Results for crystals of three elements: band gap, density and volume per atom

The table lists the band gap, density and volume per atom of 15 crystals of three elements, calculated with MS2 in GPAW.

<table>
<tr><th>crystal</th><th>structure</th><th>band gap (eV)</th><th>density (g/cm³)</th><th>volume per atom (Å³)</th></tr>
<tr><td>TiGeO4</td><td>P-4m2</td><td>2.2</td><td>5.22</td><td>9.8</td></tr>
<tr><td>ScInN2</td><td>P4/mmm</td><td>0.7</td><td>6.50</td><td>12.0</td></tr>
<tr><td>Na3LiH4</td><td>Pm-3m</td><td>4.0</td><td>1.35</td><td>12.3</td></tr>
<tr><td>KNbO3</td><td>R3m</td><td>2.7</td><td>4.62</td><td>12.9</td></tr>
<tr><td>TiAl2W</td><td>Cmmm</td><td>0.0</td><td>7.72</td><td>15.4</td></tr>
<tr><td>ScAlPd2</td><td>Heusler</td><td>0.0</td><td>7.43</td><td>15.9</td></tr>
<tr><td>InHF2</td><td>P4/mmm</td><td>1.5</td><td>3.91</td><td>16.3</td></tr>
<tr><td>HfPt2Sn</td><td>Heusler</td><td>0.0</td><td>16.18</td><td>17.6</td></tr>
<tr><td>SiGeO4</td><td>F-43m</td><td>4.5</td><td>2.38</td><td>19.2</td></tr>
<tr><td>YHF2</td><td>P4/mmm</td><td>4.7</td><td>2.65</td><td>20.0</td></tr>
<tr><td>LiMgSn</td><td>half-Heusler</td><td>0.0</td><td>3.87</td><td>21.5</td></tr>
<tr><td>Ga2AsP</td><td>P-4m2</td><td>1.5</td><td>4.67</td><td>21.8</td></tr>
<tr><td>MgAuSn</td><td>half-Heusler</td><td>0.0</td><td>8.57</td><td>22.0</td></tr>
<tr><td>Si3Ge4Sn</td><td>Amm2</td><td>0.4</td><td>4.46</td><td>23.0</td></tr>
<tr><td>Sr2SeS</td><td>P4/mmm</td><td>2.7</td><td>4.08</td><td>29.1</td></tr>
</table>

HfPt2Sn had the highest density, at 16.18 g/cm³, and Na3LiH4 the lowest, at 1.35 g/cm³. The band gap mostly fell as the density rose across the table. TiGeO4 and LiMgSn went against this tendency. TiGeO4 had the higher density (5.22 g/cm³ against 3.87 g/cm³), yet its band gap (2.2 eV) was larger than that of LiMgSn (0.0 eV). Likewise, KNbO3 showed the higher density (4.62 g/cm³, compared with 3.91 g/cm³ for InHF2), while its band gap was larger (2.7 eV, compared with 1.5 eV). Averaged over the 4 crystals that contain tin, the density was 8.27 g/cm³, against 4.59 g/cm³ for the rest.